I calculated the maximum zone-centre phonon frequency without LO shift and density of 12 crystals of four elements with MACE-MPA-0+D3(BJ). The program used was MACE. The results are collected in the table. The mean atomic mass follows from the formula alone. No calculation was needed for it.

| crystal | mean atomic mass (u) | max. phonon at Γ, no LO shift (cm⁻¹) | density (g/cm³) |
|---|---|---|---|
| Sb3AsTe5Se (Cm) | 116 | 166.1 | 6.55 |
| Ga2Tl2TeSe3 (P3m1) | 114 | 268.3 | 6.81 |
| Al3In2As4P (Imm2) | 64 | 400.6 | 4.38 |
| WMo2Se3S3 (Cm) | 79 | 422.4 | 6.92 |
| MgZn2SnO4 (P-42m) | 42 | 445.3 | 5.13 |
| ScBiS2O (P4/nmm) | 67 | 535.3 | 5.70 |
| Ba3Ti2SnO9 (Cmmm) | 51 | 716.6 | 6.41 |
| KYHf2O6 (I-42m) | 58 | 765.7 | 7.33 |
| BaSrZr2O6 (Fm-3m) | 50 | 801.1 | 5.62 |
| Li2TaPO6 (R3) | 32 | 828.1 | 5.60 |
| GaB3PN3 (Cm) | 22 | 1049.9 | 3.22 |
| HfSb2H2O6 (P-3m1) | 47 | 1946.7 | 5.29 |

The table spans values of the maximum zone-centre phonon frequency without LO shift from 166.1 cm⁻¹ to 1946.7 cm⁻¹. The top value is found for HfSb2H2O6. The bottom value is found for Sb3AsTe5Se. Crystals with a higher mean atomic mass tend to have a lower maximum zone-centre phonon frequency without LO shift. This is a general trend and not a strict rule. Comparing KYHf2O6 and MgZn2SnO4 shows an exception. The mean atomic mass is higher for KYHf2O6 (58 u) than for MgZn2SnO4 (42 u). The maximum zone-centre phonon frequency without LO shift, however, is higher for KYHf2O6 (765.7 cm⁻¹) than for MgZn2SnO4 (445.3 cm⁻¹). Another case is HfSb2H2O6 compared with Li2TaPO6. Here HfSb2H2O6 has 47 u for the mean atomic mass and Li2TaPO6 has 32 u. For the maximum zone-centre phonon frequency without LO shift, the value of HfSb2H2O6 is 1946.7 cm⁻¹ and that of Li2TaPO6 is 828.1 cm⁻¹. This means that HfSb2H2O6 has the higher mean atomic mass but a higher maximum zone-centre phonon frequency without LO shift. Of the crystals in the table, 3 contain selenium. Their mean maximum zone-centre phonon frequency without LO shift is 285.6 cm⁻¹. The mean maximum zone-centre phonon frequency without LO shift of all others is 832.1 cm⁻¹.